### The density, volume per atom, effective electron mass and band gap of crystals of space group P4/mmm that contain oxygen from calculation

Every value in the table below is a calculated one: GPAW was used with PW91 to obtain the density, volume per atom, effective electron mass and band gap of 7 crystals of space group P4/mmm that contain oxygen.

```json
[
  {"crystal": "Lu2ScAlO6", "density (g/cm³)": 7.58, "volume per atom (Å³)": 11.3, "electron mass (mₑ)": 0.5, "band gap (eV)": 2.75},
  {"crystal": "Ba2InAgO4", "density (g/cm³)": 6.10, "volume per atom (Å³)": 19.1, "electron mass (mₑ)": 0.3, "band gap (eV)": 1.18},
  {"crystal": "La2ScAlO6", "density (g/cm³)": 6.06, "volume per atom (Å³)": 12.2, "electron mass (mₑ)": 0.6, "band gap (eV)": 3.04},
  {"crystal": "SrCaSn2O6", "density (g/cm³)": 5.67, "volume per atom (Å³)": 13.5, "electron mass (mₑ)": 0.2, "band gap (eV)": 1.32},
  {"crystal": "Sr2InAgO4", "density (g/cm³)": 5.31, "volume per atom (Å³)": 18.1, "electron mass (mₑ)": 0.3, "band gap (eV)": 1.16},
  {"crystal": "Y2ScAlO6", "density (g/cm³)": 5.00, "volume per atom (Å³)": 11.5, "electron mass (mₑ)": 0.5, "band gap (eV)": 2.45},
  {"crystal": "Ca2InAgO4", "density (g/cm³)": 4.39, "volume per atom (Å³)": 17.3, "electron mass (mₑ)": 0.4, "band gap (eV)": 1.30}
]
```

The effective electron mass follows the band gap fairly well here. In most pairs of crystals, the one with the larger band gap also has the larger effective electron mass. Not every pair follows this pattern. Compare SrCaSn2O6 and Ba2InAgO4: SrCaSn2O6 has the larger band gap, 1.32 eV to 1.18 eV, and still its effective electron mass, 0.2 mₑ, is smaller than the 0.3 mₑ of Ba2InAgO4. The effective electron mass is largest for La2ScAlO6 (0.6 mₑ) and smallest for SrCaSn2O6 (0.2 mₑ).

Volumes calculated with PW91 tend to be slightly larger than measured ones. As a result, the densities come out slightly too low.